For this exercise we take 6 selenium-doped crystals and tabulate their maximum atomic spin moment and maximum gap near the Fermi level. Every value was calculated with PBE0@PBE, using GPAW 26.7.0. The crystal structures had been relaxed beforehand with PBEsol.

```
crystal	crystal structure	defect	max. spin moment of an atom (μB)	max. gap near the Fermi level (eV)
LiF	rock salt	Se-doped, cell of 32 atoms	0.35	4.93
LiCl	Immm	Se-doped, +1.6% biaxial strain in the (110) plane, cell of 32 atoms	0.33	4.66
Ba2BrClF2	P4mm	Se-doped, cell of 24 atoms	0.34	3.46
BN	–	Se-doped, sheet, cell of 32 atoms	0.05	3.36
RbCl	Cmmm	Se-doped, −1.2% biaxial strain in the (110) plane, cell of 32 atoms	0.34	3.34
NaCl	Immm	Se-doped, +0.75% biaxial strain in the (110) plane, cell of 32 atoms	0.35	3.27
```

Of all the crystals listed, Se-doped LiF has the largest maximum gap near the Fermi level (4.93 eV) and Se-doped NaCl the smallest (3.27 eV). The maximum gap near the Fermi level does not follow the maximum atomic spin moment in any obvious way here.